Calculated surface energy and mean nearest-neighbour distance of films with (100) faces

We calculated the surface energy and mean nearest-neighbour distance of 8 films with (100) faces with MACE-MPA-0, using MACE, and the results are given below.

```
crystal         crystal structure    film  surface energy (J/m²)  mean nearest-neighbour distance (Å)
ZrTiSi2(100)               Pmn2_1   3.7 Å                  1.855                                 2.55
SrNiCuAs2(100)              I-4m2   6.2 Å                  0.828                                 2.52
NiCu5(100)                   C2/m  11.3 Å                  1.581                                 2.50
HfO2(100)                  rutile  12.0 Å                  1.120                                 2.04
YTaO4(100)                   P2_1  15.3 Å                  0.936                                 2.02
Al3AsN2(100)                 Imm2   4.9 Å                  1.245                                 1.96
HfTiO4(100)               P-42_1m   9.4 Å                  0.791                                 1.90
Li2CN2(100)                I4/mmm   5.6 Å                  0.493                                 1.54
```

ZrTiSi2(100) had the largest mean nearest-neighbour distance, 2.55 Å, and Li2CN2(100) the smallest, 1.54 Å. Crystals with a larger mean nearest-neighbour distance mostly had a higher surface energy as well. SrNiCuAs2(100) and Al3AsN2(100) went against this. SrNiCuAs2(100) had the larger mean nearest-neighbour distance, 2.52 Å against 1.96 Å, but its surface energy, 0.828 J/m², was lower than the 1.245 J/m² of Al3AsN2(100). SrNiCuAs2(100) and NiCu5(100) had nearly the same mean nearest-neighbour distance, 2.52 Å and 2.50 Å, but clearly different surface energy: 0.828 J/m² against 1.581 J/m².